This table covers 16 hafnium vacancies. It gives their maximum shift of a host atom and outward shift of the neighbours, calculated with PBEsol. The program was VASP 6.6.1.

| crystal | crystal structure | defect | max. shift of a host atom (Å) | mean outward shift of neighbours (Å) |
|---|---|---|---|---|
| Mg2Hf3O8 | P6_3mc | Hf vacancy, cell of 25 atoms | 0.87 | 0.279 |
| Hf3TiO8 | I-42m | Hf vacancy (4-fold site), cell of 23 atoms | 0.34 | 0.247 |
| HfO2 | P4_2/mnm | Hf vacancy, cell of 23 atoms | 0.18 | 0.166 |
| Hf2NbVO8 | Cmm2 | Hf vacancy (site 2 of 2), cell of 23 atoms | 0.43 | 0.161 |
| HfZn2GeO6 | R3 | Hf vacancy, cell of 39 atoms | 0.49 | 0.138 |
| HfTiO4 | P2_12_12 | Hf vacancy, cell of 23 atoms | 0.24 | 0.128 |
| Ba2HfTiO6 | Fm-3m | Hf vacancy, cell of 39 atoms | 0.14 | 0.110 |
| Hf2N2O | I4/mmm | Hf vacancy, cell of 24 atoms | 0.14 | 0.109 |
| Hf2GeSnO8 | Pmmm | Hf vacancy (site 2 of 3), cell of 23 atoms | 0.15 | 0.098 |
| HfC | I4/mmm | Hf vacancy, +0.5% biaxial strain in the (001) plane, cell of 31 atoms | 0.10 | 0.094 |
| Hf3Si3N8 | R3 | Hf vacancy, cell of 27 atoms | 0.38 | 0.054 |
| HfTiCN | P4/mmm | Hf vacancy, −1% biaxial strain in the (001) plane, cell of 31 atoms | 0.10 | 0.047 |
| HfTaC2 | P4/mmm | Hf vacancy, cell of 31 atoms | 0.05 | 0.033 |
| Hf2Ti6CN7 | I4/mmm | Hf vacancy, cell of 31 atoms | 0.13 | 0.000 |
| Hf2Si2PI | P4mm | Hf vacancy (next to 4 I and 4 Si), cell of 23 atoms | 0.17 | −0.046 |
| HfPtSi | half-Heusler | Hf vacancy, cell of 23 atoms | 0.07 | −0.067 |

Of all entries, the Hf vacancy in Mg2Hf3O8 has the largest maximum shift of a host atom: 0.87 Å. At the other end is the Hf vacancy in HfTaC2, with 0.05 Å. In most cases a larger outward shift of the neighbours goes with a larger maximum shift of a host atom. This is a tendency, not a law.

Not every pair fits. For the Hf vacancy in HfC the outward shift of the neighbours is 0.094 Å and the maximum shift of a host atom is 0.10 Å. For the Hf vacancy in Hf2Si2PI they are −0.046 Å and 0.17 Å. The maximum shift of a host atom of the Hf vacancy in HfC is smaller, although its outward shift of the neighbours is larger. Likewise, the outward shift of the neighbours of the Hf vacancy in Ba2HfTiO6, 0.110 Å, is larger than that of the Hf vacancy in Hf3Si3N8, 0.054 Å. The maximum shift of a host atom of the Hf vacancy in Ba2HfTiO6 is smaller, however: 0.14 Å compared with 0.38 Å. Crystals that contain carbon: 4 entries, mean maximum shift of a host atom 0.10 Å. All others: mean maximum shift of a host atom 0.30 Å.